### Comparing formation energy, mean nearest-neighbour distance and effective hole mass among crystals that contain aluminium

For 9 crystals that contain aluminium, the formation energy, mean nearest-neighbour distance and effective hole mass were computed with r2SCAN+D4. The program used was the unnamed code. The table summarises the results.

| crystal | formation energy (eV/atom) | mean nearest-neighbour distance (Å) | hole mass (mₑ) |
|---|---|---|---|
| Al2In4SbAs3P2 (P1) | -0.4072 | 2.49 | 0.2 |
| Zn2AlAgS4 (I-42m) | -0.9914 | 2.31 | 0.7 |
| LiAlS2 (P6_3/mmc) | -1.2778 | 2.29 | 0.8 |
| AlN (wurtzite) | -1.6837 | 1.88 | 0.7 |
| AlCl3 (C2/m) | -1.8348 | 2.32 | 1.6 |
| Zn2AlAgO4 (I-42m) | -1.8482 | 1.89 | 2.2 |
| AlIn3O6 (Cm) | -2.1008 | 1.99 | 1.5 |
| Na2Al3AgO6 (C2/m) | -2.5518 | 2.04 | 1.1 |
| Sr3Al2O6 (I4/mmm) | -3.2140 | 2.03 | 1.1 |

In most cases, a crystal whose effective hole mass is larger has a formation energy that is lower. The tendency does not hold for every pair. Compare Zn2AlAgO4 and Sr3Al2O6: Zn2AlAgO4 has the larger effective hole mass (2.2 mₑ against 1.1 mₑ), while its formation energy is higher (-1.8482 eV/atom against -3.2140 eV/atom).

Another exception is found when AlCl3 is compared with Na2Al3AgO6. The effective hole mass of AlCl3 is larger, at 1.6 mₑ compared with 1.1 mₑ for Na2Al3AgO6, but its formation energy of -1.8348 eV/atom is higher than the value of -2.5518 eV/atom for Na2Al3AgO6. The formation energy ranges from -3.2140 eV/atom for Sr3Al2O6 to -0.4072 eV/atom for Al2In4SbAs3P2. The 4 crystals that contain oxygen have a mean formation energy of -2.4287 eV/atom, while the others have a mean of -1.2390 eV/atom.